# Crystals of space group P4/mmm, calculated bulk modulus, shear modulus and Debye temperature

Below are bulk modulus, shear modulus and Debye temperature of 11 crystals of space group P4/mmm. All values were calculated with PET-OMat-S in UPET 0.3.1.

| crystal | bulk modulus (GPa) | shear modulus (GPa) | elastic Debye temperature (K) |
|---|---|---|---|
| GeSnS2 | 51 | 27 | 283.48 |
| ScHfCo2 | 128 | 60 | 341.99 |
| Ta2NbRu3 | 223 | 72 | 311.16 |
| Ta2NbMo3 | 218 | 58 | 286.28 |
| Al5FeCu4 | 128 | 43 | 392.45 |
| TaAl3Ni2 | 159 | 75 | 434.43 |
| HfCrN2 | 220 | 129 | 536.84 |
| FeNiAu2 | 148 | 35 | 215.63 |
| Ta3W | 207 | 40 | 198.93 |
| Mg2Mn2N | 65 | 47 | 465.31 |
| FeNi2Pd | 168 | 84 | 428.33 |

HfCrN2 has the highest shear modulus in the table, 129 GPa, and GeSnS2 the lowest, 27 GPa. Where the Debye temperature is higher, the shear modulus is usually higher too. Compare Mg2Mn2N and Ta2NbRu3: the Debye temperature is higher for Mg2Mn2N (465.31 K, against 311.16 K), but the shear modulus is lower (47 GPa, against 72 GPa).